Calculations with r2SCAN+D3(BJ) in VASP gave the mean nearest-neighbour distance, work function, energy above the bulk and band gap of 8 single layers. These values are collected in the table.

\begin{tabular}{lrrrr}
\hline
crystal & mean nearest-neighbour distance (Å) & work function (eV) & energy above the bulk (J/m²) & band gap (eV) \\
\hline
VSn2Se6 & 2.5547 & 6.0 & 0.33 & 0.00 \\
VSe2 & 2.4716 & 5.1 & 0.46 & 0.00 \\
W2N3 & 2.0517 & 7.2 & 0.62 & 0.00 \\
YCl & 2.7674 & 4.7 & 0.22 & 0.00 \\
VMoS4 & 2.3578 & 6.1 & 0.48 & 0.00 \\
VSbS4 & 2.4011 & 5.8 & 0.33 & 0.00 \\
ZrTe5 & 2.8879 & 4.4 & 0.28 & 0.00 \\
NbMoSe4 & 2.5497 & 5.7 & 0.48 & 0.00 \\
\hline
\end{tabular}

In most pairs of crystals, the one with the larger work function has the smaller mean nearest-neighbour distance. Check VSn2Se6 and VSe2 for yourself. VSn2Se6 has the larger work function (6.0 eV, against 5.1 eV for VSe2), yet its mean nearest-neighbour distance (2.5547 Å) is larger than that of VSe2 (2.4716 Å). ZrTe5 has the largest mean nearest-neighbour distance in the table, at 2.8879 Å. W2N3 has the smallest, at 2.0517 Å.